Calculations with WC in SIESTA 5.4.2 gave the elastic constant C13, mean nearest-neighbour distance, elastic constant C33 and transverse speed of sound listed here for 12 crystals of two elements.

| crystal | C13 (GPa) | mean nearest-neighbour distance (Å) | C33 (GPa) | transverse speed of sound (km/s) |
|---|---|---|---|---|
| NiO (P4_2/mmc) | 183.06 | 1.863 | 458 | 2.61 |
| CuO (P4_2/mmc) | 149.70 | 1.934 | 381 | 1.70 |
| SnO (rock salt) | 97.83 | 2.529 | 140 | 2.11 |
| MgPd (P4/mmm) | 97.26 | 2.736 | 115 | 2.29 |
| SiC (wurtzite) | 52.48 | 1.893 | 545 | 7.63 |
| BaO (NiAs type) | 39.01 | 2.715 | 179 | 2.29 |
| InP (wurtzite) | 35.63 | 2.560 | 128 | 2.59 |
| SrO (NiAs type) | 34.08 | 2.548 | 243 | 3.14 |
| GeSn (P-3m1) | 29.89 | 2.637 | 101 | 2.02 |
| SiGe (P-6m2) | 28.29 | 2.393 | 185 | 3.71 |
| AlSb (wurtzite) | 27.76 | 2.678 | 112 | 2.62 |
| SrTe2 (I4/mcm) | 22.16 | 3.030 | 54 | 1.89 |

At the top of the range in elastic constant C33 stood SiC with 545 GPa, and at the bottom SrTe2 with 54 GPa. On the whole, the elastic constant C33 fell as the mean nearest-neighbour distance rose, though not in every case. This did not hold for MgPd and GeSn. MgPd had a larger mean nearest-neighbour distance (2.736 Å, against 2.637 Å for GeSn), and yet its elastic constant C33 was higher: 115 GPa against 101 GPa.